We list 17 point defects in crystals that contain sulfur in the table below. Each row shows the distance to the site's neighbours and substitution energy of one crystal. These values were computed with PET-MAD-S 1.6+D3(BJ) in UPET.

```
crystal,crystal structure,defect,mean distance to neighbours (Å),substitution energy (eV)
ZrSeS,C2/m,"P-doped, cell of 36 atoms",2.530,2.44
GeSeS,P3m1,"N-doped, cell of 27 atoms",1.947,2.41
Zr2HfSe4S2,P3m1,"P-doped, cell of 36 atoms",2.543,2.13
Ta2S5,Pmmn,"W-doped, cell of 28 atoms",2.320,1.79
WS2,P6_3/mmc,"N-doped, +2% biaxial strain in the (0001) plane, cell of 24 atoms",2.032,1.65
W2Se3S,P3m1,"P-doped, cell of 24 atoms",2.425,1.45
WSeS,P-6m2,"Te-doped, cell of 24 atoms",2.709,1.38
HfSeS,P2_1/m,"Te-doped, cell of 24 atoms",2.861,1.37
Sn3Se4S2,P3m1,"Bi-doped, cell of 36 atoms",2.783,1.12
In4TeSe2S,P3m1,"Sn-doped, cell of 32 atoms",2.705,0.97
HfSnS4,P2/m,"La-doped, +1.5% biaxial strain in the (100) plane, cell of 24 atoms",2.834,0.84
GaIn3Se2S2,P3m1,"Te-doped, cell of 32 atoms",2.768,0.69
TiS3,P2_1/m,"Sc-doped, cell of 32 atoms",2.615,-0.58
WMoS4,P-6m2,"Nb-doped, cell of 24 atoms",2.445,-0.96
W3SeS5,Cm,"Nb-doped, cell of 27 atoms",2.473,-1.15
NbS3,P-1,"Zr-doped, cell of 32 atoms",2.611,-1.73
Al2CS,R3m,"N-doped, cell of 28 atoms",1.986,-2.32
```

The highest substitution energy belongs to P-doped ZrSeS. The lowest substitution energy belongs to N-doped Al2CS. The substitution energy does not follow the distance to the site's neighbours in any clear way here. Consider the 10 crystals that contain selenium. Their substitution energy has a mean of 1.28 eV. The other crystals have a mean substitution energy of -0.19 eV.

Every defect is neutral. The pure elements serve as the source and sink of the exchanged atoms.